The following table contains calculated values of the maximum atomic spin moment and maximum gap near the Fermi level for 12 point defects in crystals that contain lithium. The calculations were performed in CP2K 2026.2 with PBE. The calculations were performed on structures that had been relaxed beforehand with PBEsol.

```
crystal      crystal structure                                      defect  max. spin moment of an atom (μB)  max. gap near the Fermi level (eV)
LiCrPBr                   P3m1                  Te-doped, cell of 36 atoms                              3.40                                0.26
NaLiNb2O6                   R3                                     16.7% N                              0.85                                1.10
BaLi4P2               I4_1/amd                Ba vacancy, cell of 27 atoms                              0.35                                1.16
Li2SnN2                  P-3m1                Sn vacancy, cell of 44 atoms                              0.57                                1.39
NaLiCrO4                  Cmcm                  Ta-doped, cell of 28 atoms                              0.29                                2.37
CsRbLiInCl6              F-43m                  Ti-doped, cell of 40 atoms                              1.05                                2.73
Li2AlInS4                  I-4  Li vacancy (site 2 of 2), cell of 31 atoms                              0.22                                2.78
Li8ZrO6                    R-3                                     16.7% N                              0.88                                3.21
LiTaO3                     R3c                Li vacancy, cell of 39 atoms                              0.14                                3.56
Li8HfO6                    R-3                                     16.7% N                              0.89                                3.67
LiI                   wurtzite                  Se-doped, cell of 36 atoms                              0.82                                3.74
Li2PNO2                 Cmc2_1                  Si-doped, cell of 36 atoms                              0.39                                5.58
```

Of the crystals in the table, Te-doped LiCrPBr has the largest maximum atomic spin moment, at 3.40 μB, and the Li vacancy in LiTaO3 has the smallest, at 0.14 μB. The maximum atomic spin moment and the maximum gap near the Fermi level of these crystals do not appear to be related in any clear way.